# Calculated effective electron mass and band gap of crystals of space group P3m1

The table below lists the effective electron mass and band gap of 10 crystals of space group P3m1, all calculated with GLLB-SC in GPAW. These calculations start from structures previously relaxed with r2SCAN.

```
crystal	electron mass (mₑ)	band gap (eV)
Ti2Si3C5	0.8	2.236
MgSnPbS3	0.3	0.641
ZnS	0.2	3.670
MgZnHgS3	0.2	1.951
MgCdHgS3	0.2	1.819
ZnCdSeS	0.1	1.793
ZnSe	0.1	2.298
ZnHgS2	0.1	1.065
ZnTe	0.1	1.961
ZnCd3Te2Se2	0.1	0.819
```

Of the crystals in the table, ZnS has the largest band gap, at 3.670 eV, and MgSnPbS3 the smallest, at 0.641 eV. No clear connection between the effective electron mass and the band gap emerges from these data. Not every crystal considered here need be one that can be made. Some exist only on paper, and calculations of this kind cannot settle the question.